Using the unnamed code with BLYP, we calculated the volume per atom and density of 6 crystals that contain hafnium. Here are the numbers. The mean atomic mass needs no calculation of this kind, since the formula fixes it.

| crystal | volume per atom (Å³) | mean atomic mass (u) | density (g/cm³) |
|---|---|---|---|
| HfPd (CsCl type) | 19.23 | 142 | 12.3 |
| HfN (zinc blende) | 15.28 | 96 | 10.5 |
| HfN (rock salt) | 12.14 | 96 | 13.2 |
| HfC (rock salt) | 12.99 | 95 | 12.2 |
| HfO2 (fluorite) | 11.34 | 70 | 10.3 |
| HfB2 (P6/mmm) | 10.24 | 67 | 10.8 |

As a rule of thumb for this table, the larger the volume per atom, the higher the mean atomic mass, although the trend is not strict. The trend does not hold for HfC and HfN (rock salt). The volume per atom is 12.99 Å³ for HfC and 12.14 Å³ for HfN (rock salt), while the mean atomic mass is 95 u for HfC, which is lower than the 96 u of HfN (rock salt). Of all the crystals listed, HfPd has the largest volume per atom at 19.23 Å³, while HfB2 has the smallest at 10.24 Å³.

As is usual for BLYP, volumes run slightly large and densities slightly small compared with measurements.